We ran PET-OMAD-S calculations in UPET 0.3.1 on 11 crystals that contain silicon, and the table shows the resulting density and volume per atom. While the other values are calculated, the mean atomic mass is read off from the composition given by the formula.

| crystal | density (g/cm³) | mean atomic mass (u) | volume per atom (Å³) |
|---|---|---|---|
| YOs2ReSi2 (Cmmm) | 12.27 | 119 | 16.05 |
| LaYPt4Si4 (Cmmm) | 10.40 | 112 | 17.89 |
| ZrHf3Si4 (Pmm2) | 8.85 | 92 | 17.34 |
| ScAuSi (P-62m) | 8.81 | 90 | 16.97 |
| WSi2 (P6_422) | 9.97 | 80 | 13.33 |
| NiPd2PtSi4 (Pm) | 8.60 | 72 | 13.98 |
| Ni2PdRuSi4 (Pm) | 7.04 | 55 | 12.90 |
| Si6Ge3PbC4 (R3m) | 5.17 | 46 | 14.73 |
| HfSi2C3 (Imm2) | 6.21 | 45 | 12.06 |
| In2SiGeO7 (Cm) | 5.35 | 40 | 12.48 |
| SiO2 (C2/c) | 2.19 | 20 | 15.18 |

- The mean atomic mass and the volume per atom broadly move together here, with a higher mean atomic mass typically paired with a larger volume per atom.
- The tendency does not hold for Ni2PdRuSi4 and SiO2. Although the mean atomic mass of Ni2PdRuSi4 is higher (55 u against 20 u), its volume per atom is smaller than that of SiO2 (12.90 Å³ against 15.18 Å³).
- The largest volume per atom in the table belongs to LaYPt4Si4 (17.89 Å³), and the smallest to HfSi2C3 (12.06 Å³).